## Films with (010) faces that contain molybdenum: surface energy and mean nearest-neighbour distance

Each of the 16 films with (010) faces that contain molybdenum in the table was calculated with EAM in LAMMPS, and the table gives the resulting surface energy and mean nearest-neighbour distance.

| crystal | crystal structure | film | surface energy (J/m²) | mean nearest-neighbour distance (Å) |
|---|---|---|---|---|
| W4Mo(010) | Fmmm | 6.8 Å | 2.487 | 2.7183 |
| WMo(010) | Cmmm | 4.5 Å | 2.356 | 2.6955 |
| W2Mo3(010) | Fmmm | 8.9 Å | 2.321 | 2.7128 |
| Ta2W3Mo(010) | Cmm2 | 6.8 Å | 2.288 | 2.7427 |
| Ta2W2Mo(010) | Cm | 4.5 Å | 2.266 | 2.7049 |
| WMo4(010) | Fmmm | 6.7 Å | 2.244 | 2.7099 |
| TaWMo(010) | Fmm2 | 4.6 Å | 2.239 | 2.7077 |
| Ta2WMo2(010) | Cm | 9.1 Å | 2.196 | 2.7293 |
| Pt2Mo(010) | Immm | 9.8 Å | 2.185 | 2.7144 |
| TaMo(010) | Cmmm | 7.0 Å | 2.154 | 2.7438 |
| Ta2Mo3(010) | Fmmm | 9.2 Å | 2.088 | 2.7414 |
| TiMo4(010) | Fmmm | 6.8 Å | 1.999 | 2.7270 |
| TiTaMo2(010) | Imm2 | 6.7 Å | 1.954 | 2.7454 |
| ZrTaMo(010) | Cmmm | 13.9 Å | 1.785 | 2.7972 |
| TiMo(010) | Cmmm | 11.7 Å | 1.757 | 2.7567 |
| AlMo3(010) | Immm | 4.4 Å | 1.623 | 2.7211 |

On the whole, surface energy and mean nearest-neighbour distance move in opposite directions here: where the surface energy is higher, the mean nearest-neighbour distance is mostly smaller. The comparison of Ta2W3Mo(010) with Pt2Mo(010) runs against the tendency: the surface energy of Ta2W3Mo(010) is higher (2.288 J/m² against 2.185 J/m²), whereas its mean nearest-neighbour distance is larger (2.7427 Å against 2.7144 Å). Of all the entries, ZrTaMo(010) reaches the largest mean nearest-neighbour distance and WMo(010) the smallest, with 2.7972 Å and 2.6955 Å respectively.